### Crystals that contain nickel: longitudinal speed of sound and Poisson's ratio

Calculated with PET-OMat-S in UPET 0.3.1: longitudinal speed of sound and Poisson's ratio of 13 crystals that contain nickel.

| crystal | structure | longitudinal speed of sound (km/s) | Poisson's ratio |
|---|---|---|---|
| AlNi2Sb | Pmm2 | 4.63 | 0.38 |
| In3CoNi2 | Cmmm | 4.48 | 0.30 |
| Cr5Ni | Cmmm | 6.00 | 0.28 |
| FeNiSn2 | P6/mmm | 4.42 | 0.29 |
| MnFeNi5Pt | Imma | 5.37 | 0.28 |
| YNi3 | Cu3Au type | 4.97 | 0.30 |
| NiPdSiGe | Pm | 5.15 | 0.33 |
| MnCoNiPt | Pmm2 | 4.35 | 0.26 |
| MnNi2Pt3 | P2/m | 4.41 | 0.29 |
| Fe12CoNiPt2 | I4/mmm | 4.96 | 0.34 |
| Fe3Ni | Cu3Au type | 4.68 | 0.24 |
| Al3Ni4Ge | Im-3m | 5.92 | 0.34 |
| Al4NiCu2Ru | Pmmm | 6.14 | 0.30 |

Here the longitudinal speed of sound varies without a clear connection to the Poisson's ratio. Averaged over the 3 crystals that contain aluminium, the longitudinal speed of sound comes to 5.56 km/s. Over the others it comes to 4.88 km/s. Some of these crystals exist only on paper. Calculations like these cannot tell which of them can be made.